This page collects 9 crystals that contain silver together with their shear modulus, bulk modulus and formation energy, which we calculated with LDA using SIESTA.

| crystal | structure | shear modulus (GPa) | bulk modulus (GPa) | formation energy (eV/atom) |
|---|---|---|---|---|
| NaAl2AgSe4 | I-4 | 10.92 | 51.2 | -0.80 |
| AlAgHg2Te4 | I-42m | 15.82 | 53.8 | -0.19 |
| CdCuAgGeTe4 | I-4 | 16.84 | 54.8 | -0.01 |
| AlAgTe2 | I-42d | 18.37 | 58.1 | -0.24 |
| BaNiAgP2 | I-4m2 | 34.44 | 69.0 | -0.54 |
| Zn2AlAgS4 | I-42m | 27.15 | 81.9 | -0.86 |
| MgAgP | P-62m | 30.17 | 97.1 | -0.34 |
| SrAgO2 | P4/mmm | 62.83 | 119.6 | -1.87 |
| AgPO3 | R-3 | 61.12 | 173.7 | -1.75 |

AgPO3 shows the highest bulk modulus in this set, 173.7 GPa, and NaAl2AgSe4 the lowest, 51.2 GPa. Sorting the table by bulk modulus shows the shear modulus mostly rising with it, so crystals with a higher bulk modulus usually have a higher shear modulus. The tendency does not hold for Zn2AlAgS4 and BaNiAgP2. Although the bulk modulus of Zn2AlAgS4 is higher (81.9 GPa against 69.0 GPa), its shear modulus is lower than that of BaNiAgP2 (27.15 GPa against 34.44 GPa).